The values in this table were calculated, not taken from elsewhere: formation energy, volume per atom and density for 13 crystals that contain rhodium, from PBEsol runs in VASP 6.6.1. The mean atomic mass did not need a calculation and simply followed from the chemical formula.

```
crystal         structure  mean atomic mass (u)  formation energy (eV/atom)  volume per atom (Å³)  density (g/cm³)
Al3NiRh2           P4/mmm                  57.6                      -0.940                 12.70            7.527
Sc3Au2Rh            P-3m1                 105.3                      -0.843                 18.08            9.672
Al3Co2Rh            P-3m1                  50.3                      -0.761                 11.94            6.992
Ti2Al2CoNiRh2        Cmmm                  59.1                      -0.714                 13.10            7.496
RhSbS               P2_13                  85.6                      -0.652                 18.05            7.875
Hf2Rh              I4/mcm                 153.3                      -0.579                 18.80           13.537
Ti5Al6Rh           P4/mmm                  42.0                      -0.511                 15.41            4.527
RhSe2                Pa-3                  87.0                      -0.461                 17.92            8.058
Al5RhW2            P4/mmm                  75.7                      -0.114                 14.75            8.518
PtRh3              I4/mmm                 126.0                      -0.020                 13.86           15.089
CoRh            NiAs type                  80.9                       0.085                 12.26           10.963
Pd2RhIr              C2/m                 127.0                       0.092                 14.10           14.959
AgRh3          Cu3Au type                 104.2                       0.298                 14.24           12.148
```

The lowest density belonged to Ti5Al6Rh (4.527 g/cm³) and the highest density to PtRh3 (15.089 g/cm³). There was a general tendency for a higher mean atomic mass to go with a higher density. This did not hold for RhSbS compared with Al5RhW2. With a higher mean atomic mass of 85.6 u against 75.7 u, RhSbS still had a lower density, 7.875 g/cm³ against 8.518 g/cm³. Al5RhW2 had the lighter atoms, yet RhSbS was less dense. The reason was the larger volume per atom of RhSbS, 18.05 Å³ compared with 14.75 Å³, since density is the mean atomic mass divided by the volume per atom. The 5 crystals that contain aluminium had a mean density of 7.012 g/cm³, against 11.538 g/cm³ for the rest.